# Table of point defects in crystals that contain oxygen with their outward shift of the neighbours, defect formation energy and gap between filled and empty levels

Each row of the table belongs to one of 7 point defects in crystals that contain oxygen and shows its outward shift of the neighbours, defect formation energy and gap between filled and empty levels, as the unnamed code calculates them with r2SCAN+rVV10.

```
crystal    crystal structure                                                                      defect  mean outward shift of neighbours (Å)  defect formation energy (eV)  gap between filled and empty levels (eV)
CrO3                    Ama2                                                Cr vacancy, cell of 31 atoms                                  −0.3                          2.55                                     0.893
GaInCu2O4               Pmma                   O vacancy (next to 1 Cu, 2 Ga and 1 In), cell of 31 atoms                                  −0.1                          4.15                                     1.225
NiWO4                   P2/c                                                Ni vacancy, cell of 23 atoms                                   0.1                          4.86                                     0.000
CoAgO2              P6_3/mmc                                                Co vacancy, cell of 31 atoms                                   0.1                          5.05                                     0.195
ScAl3O6                   R3                                   O vacancy (site 1 of 2), cell of 39 atoms                                   0.0                          7.44                                     2.922
PbTiO3                  P4mm  Pb-on-Ti antisite, +2% biaxial strain in the (001) plane, cell of 40 atoms                                   0.1                          7.81                                     2.232
ZrHf3O8                P-42m                                                Zr vacancy, cell of 47 atoms                                   0.2                         15.09                                     4.131
```

Crystals with a larger gap between filled and empty levels mostly have a higher defect formation energy as well. The Cr vacancy in CrO3 runs against this tendency: its gap between filled and empty levels is larger than that of the Ni vacancy in NiWO4 (0.893 eV against 0.000 eV), yet its defect formation energy is lower (2.55 eV against 4.86 eV).

The calculations treat the defects as neutral and take the pure elements as the source and sink of exchanged atoms.